For 6 crystals that contain strontium, the table gives the mean nearest-neighbour distance, birefringence, static permittivity and electronic permittivity as calculated with PBEsol in the unnamed code.

| crystal | mean nearest-neighbour distance (Å) | birefringence, extraordinary less ordinary index | static relative permittivity | electronic relative permittivity |
|---|---|---|---|---|
| SrTiO3 (R-3) | 2.00 | -0.2138 | 17.28 | 4.7 |
| SrLi2SnS4 (I-42m) | 2.49 | -0.0418 | 10.72 | 5.4 |
| Sr2ScBiO6 (R-3) | 2.17 | -0.0226 | 52.26 | 4.9 |
| SrO (rock salt) | 2.56 | 0.0000 | 19.77 | 3.9 |
| Sr2ClF3 (R3m) | 2.49 | -0.0064 | 6.71 | 2.4 |
| SrCu2O2 (I4_1/amd) | 1.95 | -0.0902 | 14.82 | 6.3 |

No crystal in the table exceeds the mean nearest-neighbour distance of SrO (2.56 Å), and none falls below that of SrCu2O2 (1.95 Å). The mean nearest-neighbour distance and the birefringence tend to increase together across the table. An exception is SrTiO3: its mean nearest-neighbour distance is larger than that of SrCu2O2 (2.00 Å against 1.95 Å), yet its birefringence is lower (-0.2138 against -0.0902).